## Results for crystals that contain lead: density and mean nearest-neighbour distance

Calculations with PET-MAD-S 1.6 in UPET gave the density and mean nearest-neighbour distance of the 19 crystals that contain lead shown below. The mean atomic mass is not a computed result. It follows from the chemical formula.

| crystal | structure | density (g/cm³) | mean atomic mass (u) | mean nearest-neighbour distance (Å) |
|---|---|---|---|---|
| Cs2Pb2I3Cl3 | Pmm2 | 4.42 | 117 | 3.12 |
| GePb4C3 | P3m1 | 8.88 | 117 | 2.36 |
| Pb3TeSe2 | P-6m2 | 6.50 | 151 | 3.06 |
| TaPbSe2 | P-6m2 | 9.14 | 137 | 2.71 |
| Si3PbC4 | P-43m | 5.82 | 42 | 1.96 |
| SrPb | Cmcm | 6.66 | 147 | 3.31 |
| La2AgAu4Pb | R-3m | 12.34 | 173 | 3.04 |
| Pb3SeS2 | I4/mmm | 7.64 | 127 | 2.98 |
| PbTiO3 | I4/mcm | 8.27 | 61 | 2.12 |
| PtPb4 | P4/nbm | 12.18 | 205 | 2.92 |
| Sc4CdPb | P-6m2 | 5.98 | 83 | 2.98 |
| ZnHg2PbTe2S2 | P3m1 | 6.72 | 124 | 2.64 |
| HfTiPb2O6 | I4mm | 9.15 | 74 | 2.05 |
| Si3GeSnPbN8 | Pm | 5.58 | 42 | 1.80 |
| HfSn2Pb3S9 | Cmmm | 5.82 | 88 | 2.57 |
| Mg3PbF8 | Cmmm | 5.11 | 36 | 2.13 |
| Ge7Pb3 | Cm | 6.69 | 113 | 2.57 |
| Sn5PbSe6 | C2/m | 6.34 | 106 | 3.01 |
| SiGePb | C2 | 6.31 | 103 | 2.50 |

The mean atomic mass and the mean nearest-neighbour distance broadly increase together across the table. An exception is PtPb4. With a higher mean atomic mass than Cs2Pb2I3Cl3 (205 u and 117 u), it has the smaller mean nearest-neighbour distance (2.92 Å and 3.12 Å). The mean nearest-neighbour distance ranges from 1.80 Å for Si3GeSnPbN8 to 3.31 Å for SrPb.